**Results for nickel vacancies: density of states near the Fermi level and defect formation energy**

The table lists density of states near the Fermi level and defect formation energy for 14 nickel vacancies, calculated with PBEsol in VASP.

| crystal | crystal structure | defect | DOS within 0.4 eV of the Fermi level (states/eV per atom) | defect formation energy (eV) |
|---|---|---|---|---|
| Ni7Ag | Fm-3m | Ni vacancy (next to 2 Ag and 10 Ni), cell of 31 atoms | 1.541 | 1.364 |
| Mn2Ni5Pt | P4/mmm | Ni vacancy (next to 4 Mn and 8 Ni), cell of 31 atoms | 1.033 | 2.071 |
| NiCu7 | Fm-3m | Ni vacancy, cell of 31 atoms | 0.379 | 1.439 |
| Ti2Ni | antifluorite | Ni vacancy, cell of 23 atoms | 1.627 | 1.883 |
| Al3Ni2 | P-3m1 | Ni vacancy, cell of 29 atoms | 0.298 | 0.515 |
| Al2NiRu | P4/mmm | Ni vacancy, −3% biaxial strain in the (001) plane, cell of 31 atoms | 0.409 | 1.348 |
| Al3CoNi2 | P-3m1 | Ni vacancy, cell of 35 atoms | 0.557 | 1.093 |
| FeNiP | P-62m | Ni vacancy, cell of 26 atoms | 0.658 | 0.875 |
| Ni2B | I4/mcm | Ni vacancy, cell of 23 atoms | 0.617 | 1.252 |
| NiTe | NiAs type | Ni vacancy, cell of 31 atoms | 0.605 | 0.125 |
| NiAsP | Pca2_1 | Ni vacancy, cell of 23 atoms | 0.363 | 3.581 |
| Al7Ni | C2/m | Ni vacancy, cell of 31 atoms | 0.400 | 0.705 |
| CoNi3Si8 | Pmmm | Ni vacancy (site 2 of 2), cell of 23 atoms | 0.253 | 2.622 |
| Th2Ni17 | P6_3/mmc | Ni vacancy (10-fold site), cell of 37 atoms | 1.413 | 1.369 |

Within this set, there is no evident tendency linking density of states near the Fermi level with defect formation energy. Among the 4 crystals that contain aluminium, the density of states near the Fermi level averages 0.416 states/eV per atom. For the remaining crystals, the average is 0.849 states/eV per atom. The defect energies are given for neutral defects, with atoms exchanged with the pure elements.